### Ionisation energy, band gap and electron affinity of films that contain nitrogen

The table below holds calculated values of ionisation energy, band gap and electron affinity for 10 films that contain nitrogen. All of them come from PBE runs in VASP 6.6.1. We take the crystal structures from an earlier relaxation with r2SCAN.

| crystal | crystal structure | film | ionisation energy (eV) | band gap (eV) | electron affinity (eV) |
|---|---|---|---|---|---|
| InN(110) | zinc blende | 10.6 Å | 5.1 | 0.41 | 4.73 |
| KH2N(100) | P4_2/ncm | 12.4 Å | 3.5 | 2.04 | 1.45 |
| ScAlIn2N4(010) | Cm | 8.5 Å | 4.8 | 1.16 | 3.64 |
| Al2PN(11-20) | P3m1 | 6.9 Å | 5.3 | 1.55 | 3.72 |
| Sc2GaN3(100) | Cmc2_1 | 16.1 Å | 2.9 | 1.04 | 1.89 |
| NaNO2(010) | Imm2 | 13.6 Å | 6.3 | 1.89 | 4.40 |
| YSc4N5(001) | I4/m | 9.1 Å | 3.4 | 0.17 | 3.18 |
| Sc4AlGaN6(010) | C2/m | 9.2 Å | 3.5 | 1.08 | 2.39 |
| YN(110) | rock salt | 6.9 Å | 2.9 | 0.95 | 1.91 |
| GaAlN2(100) | P-4m2 | 14.1 Å | 5.6 | 2.09 | 3.49 |

The electron affinity peaks at 4.73 eV for InN(110) and bottoms out at 1.45 eV for KH2N(100). The table shows a tendency for the ionisation energy to increase with the electron affinity. Compare InN(110) with GaAlN2(100): InN(110) has the larger electron affinity (4.73 eV versus 3.49 eV) but the lower ionisation energy (5.1 eV versus 5.6 eV).